Listed below are 15 films that contain molybdenum together with their density of states near the Fermi level and work function, as obtained from calculations with optB86b-vdW in VASP 6.6.1. Prior to these calculations, the structures had been relaxed with PBEsol.

<table>
<tr><th>crystal</th><th>crystal structure</th><th>film</th><th>DOS within 0.2 eV of the Fermi level (states/eV per atom)</th><th>work function (eV)</th></tr>
<tr><td>TaMo2(100)</td><td>Fmmm</td><td>9.5 Å</td><td>1.031</td><td>4.18</td></tr>
<tr><td>WMo2(001)</td><td>Fmmm</td><td>6.7 Å</td><td>0.966</td><td>4.81</td></tr>
<tr><td>Nb2WMo2(0001)</td><td>R-3m</td><td>9.2 Å</td><td>0.891</td><td>4.13</td></tr>
<tr><td>CrMo(010)</td><td>Cmmm</td><td>12.8 Å</td><td>0.842</td><td>4.75</td></tr>
<tr><td>WMo(010)</td><td>Cmmm</td><td>8.9 Å</td><td>0.802</td><td>4.95</td></tr>
<tr><td>TiMoC(11-20)</td><td>P3m1</td><td>7.5 Å</td><td>0.770</td><td>3.78</td></tr>
<tr><td>MoSi(001)</td><td>P2_13</td><td>7.3 Å</td><td>0.753</td><td>4.36</td></tr>
<tr><td>In2WMoAs2(100)</td><td>C2/m</td><td>9.3 Å</td><td>0.750</td><td>4.22</td></tr>
<tr><td>MoGe2(100)</td><td>Pnma</td><td>9.5 Å</td><td>0.589</td><td>4.91</td></tr>
<tr><td>Nb3Mo2N5(11-20)</td><td>–</td><td>7 Å, Mo at the surface</td><td>0.589</td><td>4.76</td></tr>
<tr><td>TiMoSi2Ge2(100)</td><td>C2</td><td>8.4 Å</td><td>0.562</td><td>4.54</td></tr>
<tr><td>Fe2MoB4(001)</td><td>Immm</td><td>18.8 Å</td><td>0.525</td><td>4.83</td></tr>
<tr><td>WMoSi2Ge2(100)</td><td>C2/m</td><td>16.0 Å</td><td>0.417</td><td>4.60</td></tr>
<tr><td>TaMoN2(10-10)</td><td>P-3m1</td><td>9.9 Å</td><td>0.414</td><td>4.46</td></tr>
<tr><td>WMoSi4(010)</td><td>Cmmm</td><td>11.7 Å</td><td>0.386</td><td>4.62</td></tr>
</table>

For the crystals considered here, the work function and the density of states near the Fermi level vary largely independently of each other.